Mean nearest-neighbour distance and density of crystals that contain titanium

We calculated the mean nearest-neighbour distance and density of 16 crystals that contain titanium with MACE-MPA-0 in MACE 0.3.16, and the results are listed below. The mean atomic mass is not a result of the calculations. It follows directly from the formula.

```
crystal               mean atomic mass (u)  mean nearest-neighbour distance (Å)  density (g/cm³)
Li4TiO4 (Cmcm)                       15.51                                1.907             2.48
TiSiSn2O8 (Pm)                       36.78                                1.927             5.60
Ti3NbO8 (P6_3mc)                     30.37                                1.956             4.11
KTi2BiO6 (Amm2)                      43.98                                2.007             5.74
Zr3TiO8 (Immm)                       37.46                                2.042             4.91
TiMoCN (P4mm)                        42.46                                2.070             6.94
Ti4CrN5 (R-3m)                       31.35                                2.090             5.57
Ti2WMoC2 (P3m1)                      66.59                                2.112             8.94
Hf2Ti2CN (I-4m2)                     79.79                                2.145             9.19
Ba4Ti5PbO15 (P4/mmm)                 49.43                                2.172             6.31
TiNb2C3 (Immm)                       44.95                                2.207             6.79
TiTaNbNi9 (P4mm)                     70.83                                2.571             9.59
TiCo (CsCl type)                     53.40                                2.583             6.68
Ti2SiGe3 (C2)                        56.95                                2.630             6.09
TiAl8Ag3 (C222)                      48.94                                2.716             4.49
LiTi4CuAg2 (P4mm)                    59.71                                2.748             5.93
```

Of all the crystals in the table, LiTi4CuAg2 has the largest mean nearest-neighbour distance at 2.748 Å, while Li4TiO4 has the smallest mean nearest-neighbour distance at 1.907 Å. As a rule of thumb, the mean atomic mass tends to be higher where the mean nearest-neighbour distance is larger. There are exceptions. TiAl8Ag3 goes against this: its mean nearest-neighbour distance is larger than that of Hf2Ti2CN (2.716 Å against 2.145 Å), yet its mean atomic mass is lower (48.94 u against 79.79 u). Ti4CrN5 and Ti2WMoC2 have nearly the same mean nearest-neighbour distance (2.090 Å and 2.112 Å), but their mean atomic mass differs clearly (31.35 u against 66.59 u).